### Table of mean nearest-neighbour distance and surface energy for films with (110) faces that contain molybdenum

The mean nearest-neighbour distance and surface energy of 11 films with (110) faces that contain molybdenum are collected here. Each value is the result of a calculation with PET-OMAD-S in UPET.

```
crystal         crystal structure    film  mean nearest-neighbour distance (Å)  surface energy (J/m²)
W6Mo(110)                    C2/m   8.7 Å                               2.6196                    3.7
W3Mo2(110)                   C2/m  12.6 Å                               2.6350                    3.4
TaWMo2(110)               Heusler   6.7 Å                               2.6781                    3.2
TaWMo(110)                   I4mm   9.0 Å                               2.6532                    3.1
Mo(110)                       bcc   8.9 Å                               2.6287                    3.0
MoB(110)                 I4_1/amd   5.5 Å                               2.0395                    3.0
Ti2AlMo(110)              Heusler   4.4 Å                               2.5756                    2.1
WMoSi2Ge2(110)               P4mm   9.3 Å                               2.5624                    1.9
Mo5As4(110)                  I4/m   6.8 Å                               2.5391                    1.1
IrMoO5(110)                  Amm2   6.8 Å                               1.7945                    1.1
ZnMoO4(110)                  P2/c   3.6 Å                               1.7891                    0.6
```

There is a broad trend in the table. A larger mean nearest-neighbour distance tends to go with a higher surface energy, though not in every case. Not every crystal fits. TaWMo(110) has the larger mean nearest-neighbour distance (2.6532 Å, against 2.6196 Å for W6Mo(110)) but the lower surface energy (3.1 J/m², against 3.7 J/m²).